## Debye temperature, longitudinal speed of sound and density in elemental crystals, calculated values

Each row gives one of 14 elemental crystals, with the Debye temperature, longitudinal speed of sound and density calculated with AM05 in VASP.

```
crystal  structure  elastic Debye temperature (K)  longitudinal speed of sound (km/s)  density (g/cm³)
Au             fcc                          149.9                               3.267           19.340
Sn          I4/mmm                          151.3                               3.122            7.550
Ca             fcc                          220.7                               4.244            1.612
Pt             fcc                          244.1                               4.209           21.733
Pd             fcc                          289.2                               4.734           12.208
Ge        P4_32_12                          335.5                               4.505            5.835
Ge         diamond                          346.6                               4.968            5.191
Ti             fcc                          371.3                               5.856            4.760
Cu             fcc                          377.6                               5.104            9.309
Ti          P6/mmm                          478.5                               6.507            4.840
Ni             fcc                          516.5                               6.269            9.424
Ru             fcc                          559.5                               6.990           12.624
Ru             hcp                          587.7                               7.179           12.687
Fe             fcc                          693.5                               7.779            9.433
```

In this table, the density and the Debye temperature show no clear relation. A near match in density (9.309 g/cm³ for Cu, 9.433 g/cm³ for Fe) comes with a clear gap in Debye temperature (377.6 K against 693.5 K). Of the crystals listed, Pt has the highest density, at 21.733 g/cm³, and Ca the lowest, at 1.612 g/cm³.